# Calculated Debye temperature, Young's modulus and Poisson's ratio of crystals of space group C2

This table holds calculated Debye temperature, Young's modulus and Poisson's ratio of 9 crystals of space group C2. Method: PET-MAD-S 1.6, program: UPET.

| crystal | elastic Debye temperature (K) | Young's modulus (GPa) | Poisson's ratio |
|---|---|---|---|
| Mg10GaTl | 273.88 | 45 | 0.30 |
| Mg10InTl | 270.93 | 48 | 0.30 |
| Mg10AlTl | 300.87 | 50 | 0.29 |
| Al2In2SeS5 | 350.80 | 93 | 0.32 |
| Al2AsP | 446.60 | 109 | 0.25 |
| AlInCu2W4O16 | 383.54 | 137 | 0.32 |
| Si5Ge2C3 | 719.31 | 255 | 0.20 |
| Ta2Nb2PN3 | 579.64 | 427 | 0.23 |
| Si5C7 | 1193.69 | 455 | 0.18 |

Where the Debye temperature is higher, the Poisson's ratio is usually lower. Compare Al2In2SeS5 and Mg10GaTl: the Debye temperature is higher for Al2In2SeS5 (350.80 K, against 273.88 K), but the Poisson's ratio is higher (0.32, against 0.30).

The tendency also fails for AlInCu2W4O16 and Mg10InTl. With 383.54 K against 270.93 K, AlInCu2W4O16 has the higher Debye temperature, while its Poisson's ratio is higher: 0.32 against 0.30. 3 crystals here contain indium. Their Poisson's ratio averages 0.31, against 0.24 for the others.

Whether each of these crystals can be made is beyond what these calculations show. Some are known only on paper.